We report lattice parameter c and volume per atom of 12 crystals of space group I-42d that contain arsenic, all computed with PET-OMAD-S using UPET.

<table>
<tr><th>crystal</th><th>c (Å)</th><th>volume per atom (Å³)</th></tr>
<tr><td>MgGeAs2</td><td>11.092</td><td>24.64</td></tr>
<tr><td>MgSiAs2</td><td>10.687</td><td>23.38</td></tr>
<tr><td>SiSnAs2</td><td>8.488</td><td>23.92</td></tr>
<tr><td>In2AsP</td><td>11.952</td><td>26.77</td></tr>
<tr><td>ZnSnAs2</td><td>11.747</td><td>25.06</td></tr>
<tr><td>CdSnAs2</td><td>12.025</td><td>28.00</td></tr>
<tr><td>ZnSiAs2</td><td>10.939</td><td>21.39</td></tr>
<tr><td>CdGeAs2</td><td>11.324</td><td>25.02</td></tr>
<tr><td>MgSnAs2</td><td>11.910</td><td>27.57</td></tr>
<tr><td>SiPbAs2</td><td>8.235</td><td>24.64</td></tr>
<tr><td>BeSnAs2</td><td>11.251</td><td>21.92</td></tr>
<tr><td>BeGeAs2</td><td>10.836</td><td>19.61</td></tr>
</table>

The lattice parameter c is largest for CdSnAs2, at 12.025 Å, and smallest for SiPbAs2, at 8.235 Å. Crystals with a larger volume per atom mostly have a larger lattice parameter c as well. One departure: SiPbAs2 exceeds ZnSiAs2 in volume per atom (24.64 Å³ against 21.39 Å³), while its lattice parameter c of 8.235 Å is smaller than the 10.939 Å of ZnSiAs2. SiSnAs2 and BeSnAs2 also deviate, since SiSnAs2 has the larger volume per atom (23.92 Å³ vs. 21.92 Å³) but the smaller lattice parameter c (8.488 Å vs. 11.251 Å). Replacing one element by its heavier group neighbours raises the lattice parameter c each time: MgSiAs2 10.687 Å, MgGeAs2 11.092 Å, MgSnAs2 11.910 Å.